We calculated the band gaps of 10 crystals of space group R-3m with optB86b-vdW, using VASP, and collect the results here. The crystal structures were relaxed beforehand with r2SCAN. Only the mean atomic mass is not a calculated result. It is obtained from the chemical formula.

| crystal | band gap (eV) | mean atomic mass (u) |
|---|---|---|
| V3Bi2 | 0.00 | 114.16 |
| In4Br7 | 2.19 | 92.60 |
| TaNbP2 | 0.00 | 83.95 |
| Ga4Br7 | 2.02 | 76.20 |
| CoPtO2 | 0.00 | 71.50 |
| Y2C | 0.00 | 63.27 |
| Al4Br7 | 2.30 | 60.66 |
| LaCuO2 | 2.50 | 58.61 |
| ZrNbN2 | 0.00 | 53.04 |
| Al4C3 | 1.37 | 20.57 |

Across the table, the band gap does not follow the mean atomic mass in any obvious way. Averaged over the 3 crystals that contain bromine, the band gap is 2.17 eV. For the rest of the table it is 0.55 eV.